For each of 11 point defects in crystals that contain tin, outward shift of the neighbours, maximum gap near the Fermi level and defect formation energy are given. These were obtained with r2SCAN, run in VASP.

| crystal | crystal structure | defect | mean outward shift of neighbours (Å) | max. gap near the Fermi level (eV) | defect formation energy (eV) |
|---|---|---|---|---|---|
| Si2GeSnO8 | Pm | Si vacancy (site 2 of 2), cell of 47 atoms | 0.20 | 2.4 | 14.3 |
| Mg2Sn3O8 | P6_3mc | Mg vacancy (4-fold site), cell of 25 atoms | 0.18 | 2.0 | 9.1 |
| La2Sn2O7 | Fd-3m | O vacancy (next to 4 La), cell of 43 atoms | -0.01 | 3.2 | 7.6 |
| SiSnC2 | P-4m2 | Sn vacancy, cell of 31 atoms | 0.03 | 1.2 | 5.3 |
| HfGe2SnO8 | Cmm2 | O vacancy (site 2 of 4), cell of 23 atoms | -0.04 | 1.5 | 5.0 |
| Si7SnC8 | Pm | C-on-Si antisite (site 5 of 7), cell of 32 atoms | -0.16 | 1.6 | 4.6 |
| PtSn3SeS7 | R3m | S vacancy (site 3 of 3), cell of 23 atoms | 0.06 | 0.5 | 2.0 |
| Sn2Pb3Te4Se | R3m | Pb vacancy (site 2 of 3), cell of 29 atoms | 0.10 | 0.8 | 1.6 |
| SnS2 | Fd-3m | Sn-on-S antisite, cell of 24 atoms | 0.02 | 0.3 | 1.3 |
| SiGeSn2O8 | Immm | Ge-on-Sn antisite, cell of 24 atoms | -0.09 | 1.9 | 0.2 |
| MgSnN2 | R3m | Mg-on-Sn antisite, cell of 28 atoms | 0.00 | 0.3 | 0.2 |

The 5 crystals that contain oxygen have a mean maximum gap near the Fermi level of 2.2 eV, the others a mean of 0.8 eV. A tendency is seen: as the maximum gap near the Fermi level rises, the defect formation energy mostly rises with it. The trend is not followed by the Ge-on-Sn antisite in SiGeSn2O8 and the S vacancy in PtSn3SeS7. The maximum gap near the Fermi level of the Ge-on-Sn antisite in SiGeSn2O8 is larger (1.9 eV, against 0.5 eV for the S vacancy in PtSn3SeS7), while the defect formation energy of the Ge-on-Sn antisite in SiGeSn2O8, at 0.2 eV, is lower than the 2.0 eV of the S vacancy in PtSn3SeS7.

Only neutral defects are treated, and their energies refer to atoms exchanged with the pure elements.